**Computed band gaps of selected crystals of three elements**

I calculated the band gaps for 9 crystals of three elements with HSE03, using VASP 6.6.1, and list the results below. Before these calculations, I relaxed all structures with PBEsol. The mean atomic mass needs no calculation. I derived it from the formula of each crystal.

```
crystal           band gap (eV)  mean atomic mass (u)
GeSnTe2 (Cm)              0.367                111.63
B2PN (R3m)                0.798                 16.65
MgZnSe2 (P-6m2)           0.831                 61.91
Ga2AsP (R3m)              1.719                 61.34
InAlN2 (P-4m2)            2.062                 42.45
Sr3SbCl3 (Pm-3m)          2.152                 70.14
La2SeO2 (P-3m1)           3.245                 77.76
Na6CdBr8 (Fm-3m)          4.429                 59.31
Si3GeO8 (P2/m)            5.654                 23.74
```

I see no clear relation between band gap and mean atomic mass in this table. The band gap is largest for Si3GeO8 and smallest for GeSnTe2.